Calculated volume per atom, density and density of states near the Fermi level of crystals that contain arsenic

For 12 crystals that contain arsenic, the volume per atom, density and density of states near the Fermi level were calculated with vdW-DF-C09 using SIESTA 5.4.2, and the results are gathered in the following table.

```
crystal      structure  volume per atom (Å³)  density (g/cm³)  DOS within 0.2 eV of the Fermi level (states/eV per atom)
NiAsSe            Immm                 17.79             6.61                                                      0.438
Ni3Pt3As2        P-4m2                 13.64            13.87                                                      1.155
Ga2In2AsN3         R3m                 16.43             6.14                                                      0.089
Ga2In2Sb3As        R3m                 30.88             5.44                                                      0.075
Au3AsSe4         I-42m                 26.49             7.69                                                      0.512
In2AsN             R3m                 21.88             6.04                                                      0.184
TaAs2           I4/mmm                 16.80            10.90                                                      0.456
Ta2AsP            Imm2                 16.44            11.81                                                      0.139
SbAsTe2S            Cm                 27.19             5.91                                                      0.122
Cu3AsSe4         I-42m                 22.13             5.45                                                      0.412
MoAs2           I4/mmm                 16.27             8.36                                                      0.701
WAs2            I4/mmm                 17.98            10.27                                                      0.678
```

In most cases, a crystal whose volume per atom is larger than that of another has the lower density of the two, though some pairs depart from this pattern. WAs2 runs against this tendency: its volume per atom of 17.98 Å³ is larger than that of Ga2In2AsN3 (16.43 Å³), yet its density, 10.27 g/cm³, is higher than the 6.14 g/cm³ found for Ga2In2AsN3. Although WAs2 has the larger volume per atom, it is the denser of the two, because its atoms are heavier on average, with a mean atomic mass of 111.2 u against 60.8 u for Ga2In2AsN3. Ta2AsP and MoAs2 share almost the same volume per atom (16.44 Å³ as against 16.27 Å³), and yet the density of Ta2AsP, 11.81 g/cm³, stands clearly apart from the 8.36 g/cm³ of MoAs2. Within this set, Ga2In2Sb3As has the largest volume per atom, at 30.88 Å³, whereas Ni3Pt3As2 has the smallest volume per atom, at 13.64 Å³.